### Distance to the site's neighbours and change in volume per atom for a set of point defects in crystals that contain niobium

We calculated distance to the site's neighbours and change in volume per atom for 20 point defects in crystals that contain niobium with PBEsol. VASP was used for all runs. The results are listed below.

\begin{tabular}{lrrrr}
\hline
crystal & crystal structure & defect & mean distance to neighbours (Å) & change in volume (\%) \\
\hline
Ba2NdNbO6 & C2/m & 16.7\% P & 2.59 & 11.54 \\
TiTa2Nb3C6 & Pm & 16.7\% Cl & 2.54 & 8.89 \\
Nb3RuN4 & P3m1 & 8.33\% Sn, −0.75\% biaxial strain in the (0001) plane & 2.51 & 4.45 \\
Ta3Nb3C2N & P3 & 25\% S & 2.34 & 4.09 \\
NbSi2C3 & P3m1 & 25\% Y & 2.26 & 2.79 \\
ZrNbO4 & P-4m2 & In-doped, −2.4\% biaxial strain in the (001) plane, cell of 24 atoms & 2.29 & 2.49 \\
Nb3Ge & Pm-3n & 25\% Sb & 2.93 & 2.13 \\
Nb4Al2CN & P-3m1 & 6.25\% Sb & 2.59 & 1.81 \\
NbN & WC type & 12.5\% Sn, +0.75\% biaxial strain in the (0001) plane & 2.36 & 1.77 \\
NbSbTe4 & P2/m & Sn-doped, cell of 24 atoms & 2.97 & 1.72 \\
Zr2HfNbN4 & P-6m2 & B-doped, cell of 32 atoms & 2.27 & 1.02 \\
Zr3Hf2NbN6 & P2/m & C-doped, cell of 24 atoms & 2.24 & 0.64 \\
TaNbN2 & P-6m2 & O-doped, cell of 36 atoms & 2.23 & 0.26 \\
TaNbCo3Ru3 & P-4m2 & 8.33\% Ir & 2.67 & 0.12 \\
ScNbSi2 & Pmn2\_1 & 12.5\% Ti, −2.4\% biaxial strain in the (010) plane & 2.64 & 0.06 \\
ZrNb2C3 & P-3m1 & 8.33\% O & 2.36 & -0.01 \\
K3Nb3B2O12 & P31m & Ba-doped, cell of 40 atoms & 3.03 & -0.14 \\
Li2TaNbO6 & R3 & Mo-doped, cell of 40 atoms & 1.96 & -0.39 \\
TiNbC2 & R-3m & V-doped, cell of 28 atoms & 2.14 & -0.79 \\
TaNbSb2 & Imm2 & 25\% Se & 2.69 & -3.81 \\
\hline
\end{tabular}

Of all crystals listed, Ba-doped K3Nb3B2O12 has the largest distance to the site's neighbours (3.03 Å) and Mo-doped Li2TaNbO6 the smallest (1.96 Å). The change in volume per atom does not follow the distance to the site's neighbours in any clear way in these data.